We look at the minimum direct gaps of 12 crystals of two elements. The numbers are calculated, not measured. The method is rSCAN, and the program is Quantum ESPRESSO. The atomic positions and cells had already been relaxed with PBEsol. Unlike the other columns, the mean atomic mass is not computed. It is taken from the formula.

```
crystal           minimum direct gap (eV)  mean atomic mass (u)
KF (rock salt)                      6.886                 29.05
CsF (rock salt)                     6.184                 75.95
SrCl2 (fluorite)                    5.987                 52.84
NaCl (rock salt)                    5.868                 29.22
Y2O3 (P-3m1)                        5.252                 45.16
ZrO2 (P4_2/nmc)                     4.750                 41.07
La2O3 (P-3m1)                       4.373                 65.16
KH (rock salt)                      3.811                 20.05
BP (zinc blende)                    3.606                 20.89
CsH (rock salt)                     2.521                 66.96
WO3 (P6/mmm)                        1.371                 57.96
ZrS2 (P4_2/nmc)                     1.221                 51.78
```

Compare the minimum direct gap with the mean atomic mass. No clear pattern connects the two in this table.